Calculations with PBEsol in VASP 6.6.1 gave the densities of states near the Fermi level shown here. The set covers 10 crystals of space group P4mm. Structures come from an earlier relaxation with PBE. Mean atomic mass comes from the formula, not from the calculations.

```
crystal	mean atomic mass (u)	DOS within 0.2 eV of the Fermi level (states/eV per atom)
CeTi2Ge2Sb	83.81	1.9
Hf2Pt3Ir3B2	154.05	0.4
Fe2Co2Au3Pt	126.94	0.6
CeTi2Si2Sb	68.96	1.8
NbCr2MoN2	53.48	0.4
WMoSi2Ge2	80.20	0.2
ZrInCoAu	115.49	0.6
Ti2Pt3Ir3B2	127.93	0.5
CeTi2Sn2Sb	99.17	2.3
TaAlNiRu	91.92	0.9
```

Plotted against the mean atomic mass, the density of states near the Fermi level shows no clear pattern. Split the table by whether the crystals contain antimony. The 3 that do have a mean density of states near the Fermi level of 2.0 states/eV per atom. The others have 0.5 states/eV per atom. One element changes down a group: CeTi2Si2Sb 1.8 states/eV per atom, CeTi2Ge2Sb 1.9 states/eV per atom, CeTi2Sn2Sb 2.3 states/eV per atom. The density of states near the Fermi level rises at each step.